Table of formation energy, density of states near the Fermi level and volume per atom for crystals of three elements

We calculated the formation energy, density of states near the Fermi level and volume per atom of 12 crystals of three elements with r2SCAN. The calculations were run in VASP 6.6.1. The results are in the table. The mean atomic mass is not a calculated result. It follows from the formula.

```
crystal,structure,formation energy (eV/atom),mean atomic mass (u),DOS within 0.2 eV of the Fermi level (states/eV per atom),volume per atom (Å³)
TiIr2Mo5,P-4m2,-0.2540,114.01,0.932,15.4
Ti3Al2Cu2,I4mm,-0.2817,46.38,0.635,14.8
HfMoN2,P4/mmm,-1.1133,75.61,0.619,10.8
Cd2AgSn,F-43m,0.1709,112.85,0.478,22.3
HfMoSi2,Pmm2,-0.3087,82.65,0.422,16.0
HfOsSi,P-62m,-0.9166,132.27,0.406,15.6
ZrTiSi2,Pmc2_1,-0.8639,48.82,0.272,16.3
SrCu3O4,P4/mmm,-1.3309,42.78,0.257,13.3
Cd2SbBr,R-3m,-0.3617,106.62,0.237,28.2
HfTiSi2,R-3m,-0.5255,70.63,0.203,17.7
ScCuSn,half-Heusler,-0.6121,75.74,0.141,19.9
In5Sb4As,R3m,-0.2584,113.61,0.036,33.9
```

Crystals with a larger volume per atom mostly have a lower density of states near the Fermi level. This is a trend, not a strict rule. The trend does not hold for Cd2AgSn and SrCu3O4. Cd2AgSn has a volume per atom of 22.3 Å³ and SrCu3O4 one of 13.3 Å³. Still, the density of states near the Fermi level of Cd2AgSn is higher: 0.478 states/eV per atom against 0.257 states/eV per atom.